For 8 crystals of space group P4/mmm that contain oxygen, the band gaps listed here were calculated with PBE, using GPAW 26.7.0. Before these calculations, the structures were relaxed with another method, PBEsol. Only the mean atomic mass was not calculated, since it follows directly from the formula.

| crystal | mean atomic mass (u) | band gap (eV) |
|---|---|---|
| NaLaTi2O6 | 35.36 | 2.0 |
| Ca3ZrTi2O9 | 30.08 | 1.6 |
| ZrHfPb2O6 | 78.01 | 2.4 |
| CaTi2ZnO6 | 29.72 | 1.0 |
| SrCaHf2O6 | 58.07 | 3.8 |
| TaRuPb2O6 | 79.24 | 0.0 |
| Sr6GeSnO2 | 74.91 | 0.0 |
| Sr2HfSnO6 | 56.84 | 2.8 |

Among the 3 crystals that contain hafnium, the mean band gap is 3.0 eV, compared with 0.9 eV for the remaining ones. Across these crystals, the mean atomic mass does not follow the band gap in any evident way.

Band gaps from PBE usually come out smaller than measured values.